### Computed volume per atom and formation energy for crystals that contain selenium

For 19 crystals that contain selenium, the volume per atom and formation energy given below were obtained from PBEsol+D3(BJ) calculations carried out in GPAW. Unlike the other columns, the mean atomic mass is determined by the formula alone and was not calculated. Not all of these crystals are necessarily makeable, and calculations of this kind do not decide the matter. Some exist only on paper.

\begin{tabular}{lrrr}
\hline
crystal & volume per atom (Å³) & formation energy (eV/atom) & mean atomic mass (u) \\
\hline
SeS3 (Im-3m) & 17.2 & 0.132 & 43.8 \\
Al4TeSe2S (P3m1) & 24.0 & -0.543 & 53.2 \\
Al2Se2BrCl (Pmm2) & 21.3 & -1.107 & 54.5 \\
Zn3SeS2 (P3m1) & 19.7 & -0.773 & 56.5 \\
Zn2SeS (R3m) & 20.1 & -0.730 & 60.4 \\
MgZnSe2 (P-6m2) & 22.3 & -0.769 & 61.9 \\
Zn3BeSe4 (P3m1) & 20.4 & -0.612 & 65.1 \\
Se3S (Im-3m) & 19.7 & 0.098 & 67.2 \\
Ga8Te2Se3S3 (P3m1) & 23.3 & -0.498 & 71.6 \\
AlCdAsSe (R3m) & 24.4 & -0.419 & 73.3 \\
MgCdSe2 (P-6m2) & 24.8 & -0.773 & 73.7 \\
GaSe (P6\_3mc) & 23.2 & -0.523 & 74.3 \\
Ga4TeSe2S (P3m1) & 23.6 & -0.478 & 74.6 \\
Zn4TeSe3 (P-43m) & 22.9 & -0.516 & 78.3 \\
Ga4Te2SeS (P3m1) & 25.0 & -0.397 & 80.6 \\
AlHgAsSe (R3m) & 24.8 & -0.287 & 95.4 \\
ZnCdHgSe3 (P3m1) & 25.6 & -0.388 & 102.5 \\
Cd3HgTeSe3 (P3m1) & 28.7 & -0.353 & 112.8 \\
Hg4TeSe3 (P-43m) & 29.4 & -0.134 & 145.9 \\
\hline
\end{tabular}

Hg4TeSe3 and SeS3 mark the two ends of the volume per atom range, at 29.4 Å³ and 17.2 Å³ respectively. A larger volume per atom is, for most entries, accompanied by a higher mean atomic mass. Compared with Se3S, Al4TeSe2S combines a larger volume per atom (24.0 Å³ versus 19.7 Å³) with a lower mean atomic mass (53.2 u versus 67.2 u), contrary to the tendency stated above. Averaged over the 4 crystals that contain mercury, the volume per atom is 27.1 Å³. For the remaining crystals the mean is 22.1 Å³.